The table below lists the Fermi velocity and density of states near the Fermi level of 13 elemental crystals, all calculated with MS2 in GPAW 26.7.0. Before these calculations, the structures had been relaxed with r2SCAN.

```
crystal  structure  mean Fermi velocity (×10⁵ m/s)  DOS within 0.2 eV of the Fermi level (states/eV per atom)
Pd             fcc                            3.00                                                      2.087
Zr             fcc                            4.76                                                      1.477
Ta             bcc                            5.99                                                      1.332
Mo             hcp                            5.21                                                      1.220
Mo             fcc                            5.44                                                      1.196
Ir             fcc                            7.96                                                      0.900
Mo             bcc                            7.99                                                      0.589
Pb             bcc                           13.40                                                      0.587
Pb             hcp                           10.36                                                      0.561
Tl             hcp                           11.30                                                      0.424
Cu             hcp                            9.55                                                      0.327
Cu             fcc                           10.90                                                      0.299
Ag             hcp                           12.96                                                      0.292
```

Across the table, the Fermi velocity ranges from 3.00 ×10⁵ m/s for Pd to 13.40 ×10⁵ m/s for Pb (bcc). Moving to entries with a higher density of states near the Fermi level, one usually finds that the Fermi velocity is lower.

This does not hold for Pb (bcc) compared with Cu (hcp). With a higher density of states near the Fermi level, 0.587 states/eV per atom versus 0.327 states/eV per atom, Pb (bcc) nonetheless has a higher Fermi velocity, 13.40 ×10⁵ m/s versus 9.55 ×10⁵ m/s. The crystals Mo (bcc) and Pb (bcc) have almost the same density of states near the Fermi level, 0.589 states/eV per atom and 0.587 states/eV per atom, but clearly different values of Fermi velocity, 7.99 ×10⁵ m/s and 13.40 ×10⁵ m/s.